## Table of maximum atomic spin moment, degree of spin polarisation near the Fermi level and density of states near the Fermi level for crystals that contain oxygen

This table covers 7 crystals that contain oxygen. Their maximum atomic spin moment, degree of spin polarisation near the Fermi level and density of states near the Fermi level were calculated with WC using GPAW 26.7.0. Structural relaxation preceded these calculations and was done with PBE. Unlike the other columns, the mean atomic mass requires no calculation beyond the formula.

| crystal | structure | mean atomic mass (u) | max. spin moment of an atom (μB) | degree of spin polarisation (%) | DOS within 0.2 eV of the Fermi level (states/eV per atom) |
|---|---|---|---|---|---|
| LaTiO3 | P3m1 | 46.95 | 0.8 | 93.25 | 0.5 |
| ScNiAu2O4 | P-3m1 | 70.20 | 0.9 | 84.47 | 0.3 |
| TiVO4 | I-4m2 | 27.13 | 0.9 | 93.55 | 0.5 |
| BaRu2PbO6 | Imm2 | 64.27 | 1.2 | 18.92 | 0.5 |
| Sr2HfRuO6 | P4/mmm | 55.08 | 1.3 | 38.34 | 0.3 |
| TaFeSn2O6 | P4/mmm | 57.02 | 3.3 | 47.00 | 0.3 |
| Ba2NbFeO6 | Pmm2 | 51.94 | 3.4 | 50.90 | 0.2 |

Of the crystals listed, Ba2NbFeO6 has the largest maximum atomic spin moment, 3.4 μB, and LaTiO3 the smallest, 0.8 μB. In most cases, a crystal whose maximum atomic spin moment is larger has a lower density of states near the Fermi level. Against the trend, BaRu2PbO6 combines a larger maximum atomic spin moment than ScNiAu2O4 (1.2 μB versus 0.9 μB) with a higher density of states near the Fermi level (0.5 states/eV per atom versus 0.3 states/eV per atom).